# Defect formation energy and maximum shift of a host atom in a set of point defects in crystals that contain tungsten

The table below lists the defect formation energy and maximum shift of a host atom of 17 point defects in crystals that contain tungsten, as calculated with rev-vdW-DF2 in VASP 6.6.1.

```
crystal      crystal structure                                              defect  defect formation energy (eV)  max. shift of a host atom (Å)
W2SeS3                    P3m1           W vacancy (next to 6 S), cell of 23 atoms                           6.1                           0.09
WMoTe2S2                 P-6m2                         W vacancy, cell of 23 atoms                           5.3                           0.11
W2TeSe3                   P3m1    W-on-Se antisite (site 3 of 3), cell of 24 atoms                           5.3                           0.17
WSeS                        Pm  W vacancy (next to 2 S and 4 Se), cell of 23 atoms                           4.7                           0.52
WMoTe2SeS                 P3m1    W-on-Te antisite (site 1 of 4), cell of 36 atoms                           4.4                           0.20
TaW2MoSe8                 Pmm2    W-on-Se antisite (site 1 of 4), cell of 24 atoms                           4.3                           0.10
TaWSe4                   P-6m2                  Se-on-W antisite, cell of 24 atoms                           4.1                           0.18
NbWTe2Se2                 P3m1                 Te-on-Nb antisite, cell of 24 atoms                           3.5                           0.49
W2Mo2Te3Se5               P3m1          Se vacancy (site 4 of 5), cell of 35 atoms                           3.4                           0.06
WTeSe                     P3m1          Se vacancy (site 4 of 4), cell of 35 atoms                           3.4                           0.15
TaWTeS3                   P3m1                    S interstitial, cell of 25 atoms                           3.3                           0.39
NbW3Se8                   Pmm2          Se vacancy (site 1 of 4), cell of 23 atoms                           3.3                           0.09
WMo3Te3Se5                P3m1          Se vacancy (site 2 of 5), cell of 35 atoms                           3.2                           0.16
NbWSe3S                   P3m1          Se vacancy (site 1 of 3), cell of 23 atoms                           2.2                           0.37
WMoTe2Se2                P-6m2                  Se-on-W antisite, cell of 24 atoms                           2.0                           0.59
WMoSe2S2                  P3m1                   Cu interstitial, cell of 25 atoms                           1.2                           0.17
W3MoTe3Se5                P3m1   Se-on-Te antisite (site 2 of 3), cell of 36 atoms                          -0.9                           0.05
```

In this table, the defect formation energy and the maximum shift of a host atom show no clear relation. Of the crystals listed, the W vacancy in W2SeS3 has the highest defect formation energy, 6.1 eV, and the Se-on-Te antisite in W3MoTe3Se5 the lowest, -0.9 eV. Only neutral defects are treated, and the exchange of atoms is taken with respect to the pure elements.